Values of density and degree of spin polarisation near the Fermi level are given for 7 crystals that contain silver. All were calculated with PBEsol in GPAW.

| crystal | structure | density (g/cm³) | degree of spin polarisation (%) |
|---|---|---|---|
| Al4CoNi2Ag | Pmmm | 6.423 | 13 |
| Co2Ag | P4/mmm | 7.772 | 81 |
| Ti2Cu5AgMo2 | P4mm | 8.577 | 3 |
| Ti3Ag5 | P4/mmm | 8.579 | 2 |
| FeAg | CsCl type | 9.393 | 74 |
| VAg3 | Cu3Au type | 9.396 | 31 |
| CoAg | CsCl type | 10.138 | 72 |

The degree of spin polarisation near the Fermi level is highest for Co2Ag (81 %) and lowest for Ti3Ag5 (2 %). In this set, the density shows no clear dependence on the degree of spin polarisation near the Fermi level.